**Crystals of space group P4mm that contain chlorine compared by volume per atom and band gap**

Below are calculated values of volume per atom and band gap for 7 crystals of space group P4mm that contain chlorine. The calculations used PBEsol in VASP. The column of mean atomic mass comes from the formula, not from the calculations.

| crystal | mean atomic mass (u) | volume per atom (Å³) | band gap (eV) |
|---|---|---|---|
| BaZrCl2O2 | 55.24 | 18.690 | 1.801 |
| Cs2LiAgCl4 | 65.30 | 28.881 | 2.530 |
| Hf2Si2PCl | 79.93 | 16.533 | 0.000 |
| CsInBrCl | 90.77 | 31.698 | 2.498 |
| Ce2AsICl2 | 92.16 | 24.823 | 0.000 |
| CsRbICl | 95.18 | 46.811 | 4.101 |
| InTlBrCl | 108.64 | 27.940 | 1.158 |

Averaged over the 3 crystals that contain caesium, the band gap is 3.043 eV. Averaged over all others, it is 0.740 eV. The volume per atom and the band gap tend to rise together. Some crystals do not follow this. Compare CsInBrCl with Cs2LiAgCl4. The volume per atom of CsInBrCl is larger, at 31.698 Å³ versus 28.881 Å³. Its band gap, at 2.498 eV versus 2.530 eV, is smaller all the same.

With PBEsol, calculated band gaps usually fall short of measured ones.